Bulk modulus, volume per atom and Young's modulus of crystals that contain phosphorus

Below are bulk modulus, volume per atom and Young's modulus of 11 crystals that contain phosphorus. All values come from PET-OMat-S+D3(BJ) calculations in UPET 0.3.1.

```
crystal,bulk modulus (GPa),volume per atom (Å³),Young's modulus (GPa)
In4SbAs2P (Amm2),51.3,29.37,62.2
In5As4P (Cm),55.5,27.95,68.1
MgPbP2 (I-42d),52.0,26.07,51.8
Ga2In2SbP3 (Cmm2),62.5,24.88,81.7
Ga4InAs4P (I-4),64.8,23.34,92.9
Cd2AsP3 (C2),44.9,22.59,56.4
AsPS3 (P2_1/c),20.4,21.84,38.4
Al4GaInP6 (P3m1),81.9,21.05,110.5
P2Se3 (R-3m),36.7,20.49,52.5
Ca3Ag3As2P (P3),70.3,20.18,108.7
Ti2InNi2P (R3m),143.3,15.13,170.9
```

The Young's modulus is highest for Ti2InNi2P, at 170.9 GPa, and lowest for AsPS3, at 38.4 GPa. A higher bulk modulus generally goes with a higher Young's modulus in this set.

An exception: the bulk modulus of MgPbP2 is higher than that of Cd2AsP3 (52.0 GPa against 44.9 GPa), whereas its Young's modulus is lower (51.8 GPa against 56.4 GPa). Averaged over the 6 crystals that contain indium, the Young's modulus is 97.7 GPa. For the rest it is 61.6 GPa.